## Calculated maximum atomic spin moments of crystals that contain selenium

For 15 crystals that contain selenium, the maximum atomic spin moments were calculated in GPAW at the PBEsol level and are listed in the table. Structure relaxation was done earlier, with PBE+D3(BJ). Mean atomic masses come directly from the formulas, not from the calculations.

| crystal | structure | max. spin moment of an atom (μB) | mean atomic mass (u) |
|---|---|---|---|
| ReWTe2Se2 | P-6m2 | 0.00 | 130.53 |
| ReTeSe | P-6m2 | 0.00 | 130.93 |
| TaReSe4 | P-6m2 | 0.00 | 113.84 |
| ReWSe2S2 | P-6m2 | 0.00 | 98.69 |
| ReMoSe2S2 | P-6m2 | 0.00 | 84.04 |
| ReWSe4 | P-6m2 | 0.18 | 114.32 |
| NbReW2Se8 | P3m1 | 0.38 | 106.55 |
| VW3Se4S4 | P-6m2 | 0.47 | 87.22 |
| Zr2VSe4S2 | C2/m | 1.12 | 68.15 |
| HfVSe4 | C2/m | 1.13 | 90.89 |
| ZrVSe2S2 | P-3m1 | 1.14 | 60.70 |
| VSnSeS3 | P3m1 | 1.16 | 57.47 |
| VSn4SeS9 | P3m1 | 1.20 | 59.55 |
| V2Sn3Se2S8 | P3m1 | 1.20 | 58.16 |
| VSnSe4 | P-3m1 | 1.28 | 80.92 |

Crystals with a higher mean atomic mass mostly have a smaller maximum atomic spin moment. An exception appears with NbReW2Se8, whose mean atomic mass of 106.55 u exceeds that of ReMoSe2S2 (84.04 u). Its maximum atomic spin moment, 0.38 μB, is nevertheless larger than that of ReMoSe2S2, 0.00 μB.